Volume per atom and maximum zone-centre phonon frequency without LO shift of crystals of space group P6_3mc

For 8 crystals of space group P6_3mc, the volume per atom and maximum zone-centre phonon frequency without LO shift were computed at the PET-OMat-S level with UPET 0.3.1. The table gives the results.

| crystal | volume per atom (Å³) | max. phonon at Γ, no LO shift (cm⁻¹) |
|---|---|---|
| TiSiC2 | 11.902 | 780 |
| VGaC2 | 12.100 | 838 |
| In2BN3 | 12.703 | 1180 |
| SiSnC2 | 13.378 | 859 |
| AgSnN | 16.942 | 434 |
| NbSbC2 | 19.938 | 685 |
| Mg2TeS | 28.323 | 375 |
| Ge3Pb | 28.662 | 239 |

No crystal in the table exceeds the volume per atom of Ge3Pb, and none falls below that of TiSiC2. As the maximum zone-centre phonon frequency without LO shift grows, the volume per atom tends to fall, though not in every case. Compare In2BN3 and TiSiC2: the maximum zone-centre phonon frequency without LO shift is 1180 cm⁻¹ for In2BN3 and 780 cm⁻¹ for TiSiC2, while the volume per atom is 12.703 Å³ and 11.902 Å³. Against the tendency, the volume per atom of In2BN3 is larger. The mean volume per atom is 14.329 Å³ for the 4 crystals that contain carbon and 21.657 Å³ for the remaining ones.